# Results for crystals of space group I4mm: elastic constant C11 and lattice parameter a

I used LAMMPS 22 Jul 2025 with EAM to calculate the elastic constant C11 and lattice parameter a for 9 crystals of space group I4mm. The table gives the values I obtained.

```json
[
  {"crystal": "CoPdPt", "C11 (GPa)": 352.2, "a (Å)": 2.691},
  {"crystal": "CoNiPt", "C11 (GPa)": 291.0, "a (Å)": 2.623},
  {"crystal": "Fe2Co2Ni3", "C11 (GPa)": 277.4, "a (Å)": 2.509},
  {"crystal": "FeCoPd", "C11 (GPa)": 257.9, "a (Å)": 2.676},
  {"crystal": "Fe2Co2Pd3", "C11 (GPa)": 255.6, "a (Å)": 2.718},
  {"crystal": "CoNi2Pd2", "C11 (GPa)": 244.2, "a (Å)": 2.652},
  {"crystal": "Fe2CoPd2", "C11 (GPa)": 219.8, "a (Å)": 2.843},
  {"crystal": "TiTaCu2Ag", "C11 (GPa)": 192.0, "a (Å)": 2.789},
  {"crystal": "Fe2Co2Ni", "C11 (GPa)": 181.2, "a (Å)": 2.821}
]
```

The elastic constant C11 ranges from 181.2 GPa for Fe2Co2Ni to 352.2 GPa for CoPdPt. In general I found that a higher elastic constant C11 goes together with a smaller lattice parameter a, but not in every case. I noticed at least one case that does not fit. With 352.2 GPa, the elastic constant C11 of CoPdPt is higher than the 277.4 GPa of Fe2Co2Ni3, but the lattice parameter a of CoPdPt is larger, at 2.691 Å against 2.509 Å.